For this report I calculated the change in volume per atom and substitution energy of 8 point defects in crystals that contain indium, using PBEsol in VASP 6.6.1, and the results are gathered in the table below.

```
crystal     crystal structure                      defect  change in volume (%)  substitution energy (eV)
In2SbP                  P-4m2  As-doped, cell of 32 atoms                 -1.23                    -0.372
Ga4InSb5                   Cm  Zn-doped, cell of 30 atoms                 -0.71                     0.324
Al2GaInSb4               Amm2  Sn-doped, cell of 32 atoms                  1.93                     0.684
Al3In                  I4/mmm  Pb-doped, cell of 32 atoms                  3.03                     0.718
AlGa2InP4               P-42m  Si-doped, cell of 32 atoms                 -0.67                     1.373
GaInO3                    R32   W-doped, cell of 40 atoms                  0.32                     1.670
GaInN2                  I-42d  Cd-doped, cell of 32 atoms                  2.22                     3.526
In2CdO4                spinel   P-doped, cell of 28 atoms                  3.60                     4.938
```

The substitution energy ranges from -0.372 eV for As-doped In2SbP up to 4.938 eV for P-doped In2CdO4. On the whole, crystals with a larger change in volume per atom also have a higher substitution energy, although the pattern is not perfect. Sn-doped Al2GaInSb4 and Si-doped AlGa2InP4 are a case where the tendency fails, since Sn-doped Al2GaInSb4 has the larger change in volume per atom (1.93 % compared with -0.67 %) but a substitution energy that is lower (0.684 eV compared with 1.373 eV). The defects are neutral, and their energies are given for atoms exchanged with the pure elements.